Crystals that contain strontium with their computed band gaps

Listed are 9 crystals that contain strontium together with their band gaps. The numbers come from calculations with RPBE, run in GPAW. Be aware that the structures were not relaxed with the same method. The relaxation was done earlier with PBE. The mean atomic mass column is derived from the formula and is not a computed property.

```
crystal               band gap (eV)  mean atomic mass (u)
BaSrCaMgSi2O8 (P3m1)          4.936                    34
BaSrTiSnO6 (Pmmm)             2.459                    49
Sr2TiSnO6 (P4/m)              2.452                    44
BaSrTi2O6 (R3m)               2.426                    42
BaSrHfTiO6 (Pmmm)             2.391                    55
Ba2SrTi3O9 (Pmm2)             1.881                    43
SrAl2SnO6 (R32)               0.736                    36
SrMgB8 (Pmn2_1)               0.000                    20
SrAg2 (Imma)                  0.000                   101
```

If you separate out the 5 crystals that contain barium, their mean band gap comes to 2.819 eV. The remaining crystals have a mean of 0.797 eV. There is no clear trend linking the mean atomic mass to the band gap in this set.

Not every crystal here has been made, and these calculations cannot tell which ones can be. Some exist only on paper.